**A table of mean nearest-neighbour distance and transverse speed of sound for crystals that contain indium**

We report the mean nearest-neighbour distance and transverse speed of sound of 16 crystals that contain indium, calculated at the PET-MAD-S 1.6+D3(BJ) level with UPET.

| crystal | mean nearest-neighbour distance (Å) | transverse speed of sound (km/s) |
|---|---|---|
| InP (wurtzite) | 2.5432 | 2.49 |
| ScInN2 (I4_1/amd) | 2.2354 | 4.33 |
| In4SeS3 (Pm) | 2.5394 | 1.98 |
| In3SbAsP (Imm2) | 2.6325 | 2.14 |
| AlInAsP (P3m1) | 2.4659 | 2.78 |
| GaInAsP (Pmm2) | 2.4455 | 2.66 |
| AlIn3SbAsP2 (Pmm2) | 2.5159 | 2.45 |
| Ga2InSbAs2 (P3m1) | 2.5309 | 2.31 |
| Y2Sc2GaInN6 (C2) | 2.1873 | 3.12 |
| Sc5InN6 (C2/m) | 2.2257 | 5.41 |
| In4SbAsP2 (Pmm2) | 2.6025 | 2.20 |
| In4Se3S (Pm) | 2.6010 | 1.89 |
| AlGa3In2P6 (C2) | 2.3847 | 3.18 |
| Ga2In2Sb3P (C2) | 2.5293 | 2.25 |
| In4TeS3 (Pm) | 2.5721 | 1.84 |
| NaIn2AgS4 (C2/m) | 2.6727 | 2.07 |

In general, mean nearest-neighbour distance falls as transverse speed of sound rises in this set. This does not hold for InP and Ga2In2Sb3P: InP has the higher transverse speed of sound (2.49 km/s against 2.25 km/s), but its mean nearest-neighbour distance is larger (2.5432 Å against 2.5293 Å). The trend is also broken by In3SbAsP, whose transverse speed of sound (2.14 km/s) is higher than that of In4TeS3 (1.84 km/s) but whose mean nearest-neighbour distance (2.6325 Å) is larger than the 2.5721 Å found for In4TeS3. The largest mean nearest-neighbour distance in the table belongs to NaIn2AgS4 (2.6727 Å), the smallest to Y2Sc2GaInN6 (2.1873 Å).